This table collects 10 crystals that contain chromium together with their transverse speed of sound and elastic constant C11. The values come from calculations with PET-OMat-S, run in UPET.

```
crystal             transverse speed of sound (km/s)  C11 (GPa)
Cr4AlGa (P4/nmm)                                3.69     203.47
Ta3Cr3N4 (P4mm)                                 3.45     509.25
Ta2Nb2CrWN6 (P-6)                               3.40     421.06
Ta3V2CrC6 (P-6)                                 3.25     364.08
HfCrC (P3m1)                                    2.49     308.28
CrRuN2 (P3m1)                                   2.22     231.22
CrTe (rock salt)                                2.03     126.64
Cr3Mo3Pb2 (R32)                                 1.91     165.45
CrReO4 (P-43m)                                  1.83      43.56
Sr2CrFeSe6 (Fm-3m)                              0.84      50.35
```

Crystals with a higher transverse speed of sound mostly have a higher elastic constant C11 as well. The trend is not followed by Cr4AlGa and Ta3V2CrC6. The transverse speed of sound of Cr4AlGa is higher (3.69 km/s, against 3.25 km/s for Ta3V2CrC6), while the elastic constant C11 of Cr4AlGa, at 203.47 GPa, is lower than the 364.08 GPa of Ta3V2CrC6. Averaged over the 3 crystals that contain tantalum, the transverse speed of sound is 3.37 km/s. Over all the others, it is 2.14 km/s. The transverse speed of sound runs from 0.84 km/s for Sr2CrFeSe6 up to 3.69 km/s for Cr4AlGa.